Crystals that contain oxygen and their formation energies

We calculated the formation energies of 12 crystals that contain oxygen at the PBEsol level with Quantum ESPRESSO. The values are listed in the table below. The mean atomic mass requires no calculation, being determined by the composition of each crystal.

```
crystal     structure  mean atomic mass (u)  formation energy (eV/atom)
Y2O3             Pccn                    45                     −3.5135
NaTi2O4        spinel                    26                     −2.8339
Sr2ZrSnO6      P4/mmm                    48                     −2.8090
MgTiCdSnO6         R3                    40                     −2.2221
Mg4Zn3O7         R-3m                    29                     −2.1778
VWO4            I-4m2                    50                     −2.1702
WMo2O9          P-3m1                    43                     −1.9999
SiSn3O8          P2/m                    43                     −1.9209
GeO2           P3_121                    35                     −1.6811
MgZn2CdO4        Ima2                    41                     −1.6058
CdSnO3         Pca2_1                    56                     −1.4114
CO2              C2/c                    15                     −0.8895
```

No clear relation between the mean atomic mass and the formation energy is apparent in this table. The formation energy ranges from −3.5135 eV/atom for Y2O3 to −0.8895 eV/atom for CO2.